For 14 crystals that contain caesium, the minimum direct gaps were computed with PBE using FLEUR, and the results are given in the table. For the relaxation of the structures, which was done first, PBEsol was used. As a quantity determined by the formula, the mean atomic mass is not among the calculated results.

```
crystal,structure,minimum direct gap (eV),mean atomic mass (u)
CsCdF3,cubic perovskite,4.6,60.46
CsRbBr2,P-3m1,4.4,94.55
Cs2NaAlCl6,Fm-3m,4.2,52.85
CsKICl,P4/mmm,4.0,83.59
CsRbI2,P4/mmm,3.6,118.04
Cs2CdPbCl6,P4/mmm,2.4,79.81
Cs2LuAgI6,Fm-3m,2.3,131.01
Cs2Pb2BrCl5,Cmmm,2.0,93.74
CsSnF3,cubic perovskite,1.4,61.72
Cs2LiBiCl6,P4/mmm,1.4,69.44
CsPbIBr2,P4/mmm,1.3,125.36
CsTiCuN2,P-4m2,1.0,54.47
Cs2PdI6,I4/mmm,0.6,125.96
CsNa2CuTe2,P4mm,0.6,82.94
```

In terms of mean atomic mass, CsRbBr2 (94.55 u) and Cs2Pb2BrCl5 (93.74 u) are almost indistinguishable. Their minimum direct gap, however, is 4.4 eV and 2.0 eV respectively. A trend linking the mean atomic mass to the minimum direct gap cannot be discerned among these values.